SevenNet calculations with SevenNet-0+D3(BJ) gave the maximum shift of a host atom and defect formation energy of the 10 oxygen interstitials in the table.

| crystal | crystal structure | defect | max. shift of a host atom (Å) | defect formation energy (eV) |
|---|---|---|---|---|
| GaIn3Se4 | P3m1 | O interstitial, cell of 33 atoms | 0.32 | −0.5 |
| Al2In3As2P3 | R3m | O interstitial, cell of 31 atoms | 0.52 | −1.3 |
| SnSiO4 | Cmmm | O interstitial, cell of 25 atoms | 0.72 | 1.4 |
| Bi3SbTe5S | Cm | O interstitial, cell of 31 atoms | 0.51 | −0.8 |
| InTe | P6_3/mmc | O interstitial, cell of 33 atoms | 0.39 | −0.6 |
| BN | wurtzite | O interstitial, cell of 37 atoms | 0.52 | 4.7 |
| LaScNb2O8 | I-4 | O interstitial, cell of 25 atoms | 0.31 | 2.4 |
| AlIn3N4 | P-43m | O interstitial, cell of 33 atoms | 0.82 | 0.4 |
| AlN | wurtzite | O interstitial, cell of 37 atoms | 0.51 | 1.4 |
| Al5As3P2 | R3m | O interstitial, cell of 41 atoms | 0.43 | −1.3 |

The maximum shift of a host atom ranges from 0.31 Å for the O interstitial in LaScNb2O8 to 0.82 Å for the O interstitial in AlIn3N4. No consistent trend links maximum shift of a host atom and defect formation energy in these data.

The 3 crystals that contain nitrogen have a mean maximum shift of a host atom of 0.62 Å, the others one of 0.46 Å. For the O interstitial in Al2In3As2P3, the maximum shift of a host atom is 0.52 Å and the defect formation energy is −1.3 eV. For the O interstitial in AlN, they are 0.51 Å and 1.4 eV. The maximum shifts of a host atom nearly agree, while the defect formation energies do not. Only neutral defects are considered, and the atoms removed or added are exchanged with the pure elements.